The table lists the elastic constant C11, elastic constant C13 and formation energy of 17 crystals of three elements, as calculated with PBEsol in the unnamed plane-wave code.

| crystal | structure | C11 (GPa) | C13 (GPa) | formation energy (eV/atom) |
|---|---|---|---|---|
| NbGaCl6 | R-3 | 19.06 | 7.1 | -1.171 |
| Ca2AsH | P4/mmm | 99.76 | 11.6 | -0.923 |
| La2BiTe | I4_1/amd | 149.33 | 11.8 | -1.352 |
| MgPb2Br6 | P-31m | 44.33 | 27.7 | -1.174 |
| GaAl3As4 | P3m1 | 129.31 | 34.6 | -0.400 |
| BaCuSn3 | I4mm | 80.38 | 36.1 | -0.458 |
| Hg3TeS2 | P3m1 | 73.84 | 36.8 | -0.145 |
| GaInS3 | P6_3/mmc | 111.42 | 47.7 | -0.527 |
| LaSi2Ge2 | P-3m1 | 105.66 | 52.4 | -0.302 |
| Hf2AgSb3 | P-4m2 | 147.17 | 68.9 | -0.384 |
| TiAl2Ag | P-6m2 | 186.63 | 71.4 | -0.241 |
| TiTaB2 | P4/mmm | 398.06 | 78.1 | -0.558 |
| Ce2ZrS6 | P-3m1 | 136.41 | 80.2 | -1.678 |
| Y3AlO6 | R3 | 295.15 | 95.4 | -3.406 |
| NbAl5Ni2 | I4/mmm | 265.61 | 100.7 | -0.529 |
| Al2GaN3 | P3m1 | 366.94 | 100.9 | -1.172 |
| CoNiPd | P3m1 | 371.09 | 127.4 | 0.083 |

When the crystals are compared by elastic constant C13, those with the higher values are mostly found to have a higher elastic constant C11 too. LaSi2Ge2 and La2BiTe go against this. Although the elastic constant C13 of LaSi2Ge2 (52.4 GPa) is higher than that of La2BiTe (11.8 GPa), a lower elastic constant C11 is obtained for LaSi2Ge2: 105.66 GPa against 149.33 GPa. The tendency is also broken by NbAl5Ni2 and TiTaB2. With 100.7 GPa, the elastic constant C13 of NbAl5Ni2 is higher than the 78.1 GPa of TiTaB2, whereas its elastic constant C11 of 265.61 GPa is lower than the 398.06 GPa of TiTaB2. The 5 crystals that contain aluminium have a mean elastic constant C13 of 80.6 GPa, the others one of 48.8 GPa.